### Density and density of states near the Fermi level of crystals that contain iridium

All values of density and density of states near the Fermi level in this table come from PBE calculations performed with the unnamed code on 10 crystals that contain iridium.

```
crystal	density (g/cm³)	DOS within 0.2 eV of the Fermi level (states/eV per atom)
NbIr3 (Cu3Au type)	18.4	0.40
PdIrRu2Si2 (P-6m2)	11.2	0.92
Zr2Ni2IrRuSi4 (C222)	8.0	0.52
IrWO5 (Amm2)	8.1	0.25
NbCo3Ir3Mo (Pm)	14.5	0.72
AlIr (P3m1)	12.4	0.52
IrO2 (P4_2/mnm)	11.4	0.50
Al2CuIr (Cmme)	9.4	0.08
PtIrSiGe (Pm)	13.0	0.15
Al4Pt3Ir (R3)	12.5	0.46
```

Here the density of states near the Fermi level and the density appear to be largely unrelated.